In this example we look at 11 crystals that contain bismuth. For each of them the table gives the maximum zone-centre phonon frequency without LO shift, density of states near the Fermi level and minimum optical phonon frequency, all calculated with PBE using VASP.

| crystal | max. phonon at Γ, no LO shift (cm⁻¹) | DOS within 0.2 eV of the Fermi level (states/eV per atom) | min. optical phonon at Γ (cm⁻¹) |
|---|---|---|---|
| AlBi3N4 (P-43m) | 529.61 | 0.37 | -120.08 |
| LiBiS3 (R-3c) | 379.09 | 0.98 | -110.24 |
| LiBiSe3 (R-3c) | 386.46 | 0.60 | -78.83 |
| Au2Bi (cubic Laves) | 171.71 | 0.23 | 15.70 |
| InBi (P4/nmm) | 115.01 | 0.28 | 41.68 |
| NiBi2 (C2/m) | 203.28 | 0.48 | 55.20 |
| AlGaBiN (Pmm2) | 709.87 | 0.40 | 67.72 |
| PdBi (NiAs type) | 168.76 | 0.49 | 84.65 |
| LuScBiSb (R3m) | 206.53 | 0.18 | 91.55 |
| RhBi (NiAs type) | 189.02 | 0.66 | 95.66 |
| Mg2Bi (antifluorite) | 148.19 | 0.71 | 138.57 |

If we sort the table by density of states near the Fermi level, LiBiS3 comes out on top with 0.98 states/eV per atom, and LuScBiSb sits at the bottom with 0.18 states/eV per atom. The density of states near the Fermi level and the minimum optical phonon frequency do not seem to follow each other in any clear way for the crystals listed. Before moving on, check the sign of every phonon frequency in the table. A negative entry is the usual way of writing an imaginary frequency, and such a frequency means the structure is not stable in this form.